SIESTA 5.4.2 calculations with RPBE supplied the ionisation energy, electron affinity and minimum direct gap of the 8 films with (10-10) faces tabulated below. All structures were first relaxed with PBE.

```
crystal               crystal structure    film  ionisation energy (eV)  electron affinity (eV)  minimum direct gap (eV)
BN(10-10)                      wurtzite  13.3 Å                    6.37                     2.5                     4.67
Ca2PbF6(10-10)                    P-3m1   3.5 Å                    7.15                     3.1                     4.46
Mg3Cd3Te2SeS3(10-10)               P31m  13.0 Å                    5.78                     3.7                     2.04
BP(10-10)                      wurtzite   8.3 Å                    5.08                     4.3                     1.85
MgCdSe2(10-10)                   P6_3mc   7.5 Å                    5.73                     4.1                     1.64
GaAs(10-10)                    wurtzite  10.6 Å                    4.74                     3.7                     1.08
InN(10-10)                     wurtzite   9.3 Å                    4.90                     4.4                     0.49
TlBiTe2(10-10)                     R-3m   6.6 Å                    4.19                     4.0                     0.20
```

In most cases, a crystal whose minimum direct gap is larger also has a higher ionisation energy. Against the trend, BN(10-10) combines a larger minimum direct gap than Ca2PbF6(10-10) (4.67 eV versus 4.46 eV) with a lower ionisation energy (6.37 eV versus 7.15 eV).